The table lists the change in volume per atom and distance to the site's neighbours of 9 point defects in crystals that contain indium, calculated with r2SCAN in GPAW.

```
crystal	crystal structure	defect	change in volume (%)	mean distance to neighbours (Å)
Ga2InBi2Sb	P3m1	Si-doped, cell of 24 atoms	0.66	2.75
InCl	Cmcm	S-doped, cell of 24 atoms	-5.07	2.81
AlIn2SbP2	I-4m2	Pb-doped, cell of 30 atoms	1.48	2.81
SrZrIn6	P4/mmm	16.7% Al	-3.49	3.20
Ga2InN3	P6_3mc	16.7% C	1.82	2.05
Al2InN3	P3m1	25% Pb	12.17	2.35
InAs	zinc blende	Au-doped, cell of 32 atoms	-0.63	2.52
YIn3N4	Pm-3m	25% C	2.14	2.38
GaInAs2	R3m	Sn-doped, cell of 28 atoms	1.11	2.63
```

At 3.20 Å, the distance to the site's neighbours of SrZrIn6 with 16.7% Al is the largest in the set, and at 2.05 Å, that of Ga2InN3 with 16.7% C is the smallest. Crystals with a larger change in volume per atom mostly have a smaller distance to the site's neighbours. Compare Pb-doped AlIn2SbP2 with Au-doped InAs: the change in volume per atom is 1.48 % against −0.63 %, while the distance to the site's neighbours is 2.81 Å against 2.52 Å, so Pb-doped AlIn2SbP2 has the larger distance to the site's neighbours despite the larger change in volume per atom. Averaged over the 3 crystals that contain nitrogen, the distance to the site's neighbours is 2.26 Å, against 2.79 Å for the rest.